### Computed band gap and electron affinity for a set of films with (11-20) faces

Calculated values of band gap and electron affinity are given for 9 films with (11-20) faces. All calculations were carried out in CP2K at the PBE+D3(BJ) level. These calculations start from structures relaxed with a different method, LDA.

| crystal | crystal structure | film | band gap (eV) | electron affinity (eV) |
|---|---|---|---|---|
| ZnTe(11-20) | wurtzite | 8.5 Å | 2.29 | 2.774 |
| Hg2TeSe(11-20) | P3m1 | 4.4 Å | 1.62 | 3.573 |
| ZnSiN2(11-20) | R3m | 4.5 Å | 1.01 | 4.493 |
| LiBSe2(11-20) | P3m1 | 8.8 Å | 1.27 | 3.164 |
| Hg3TeS2(11-20) | P3m1 | 8.5 Å | 0.74 | 4.385 |
| Cd2TeS(11-20) | P3m1 | 4.3 Å | 2.54 | 3.161 |
| GaInSb2(11-20) | R3m | 4.4 Å | 1.07 | 3.765 |
| Al4C3(11-20) | R-3m | 6.6 Å | 1.41 | 3.215 |
| La2AlGaO6(11-20) | R-3 | 8.1 Å | 3.34 | 2.857 |

In general, the electron affinity is smaller where the band gap is larger. A counterexample is Hg2TeSe(11-20), whose band gap (1.62 eV) is larger than that of LiBSe2(11-20) (1.27 eV) but whose electron affinity (3.573 eV) is larger than the value for LiBSe2(11-20) (3.164 eV). The electron affinities range from 2.774 eV for ZnTe(11-20) to 4.493 eV for ZnSiN2(11-20).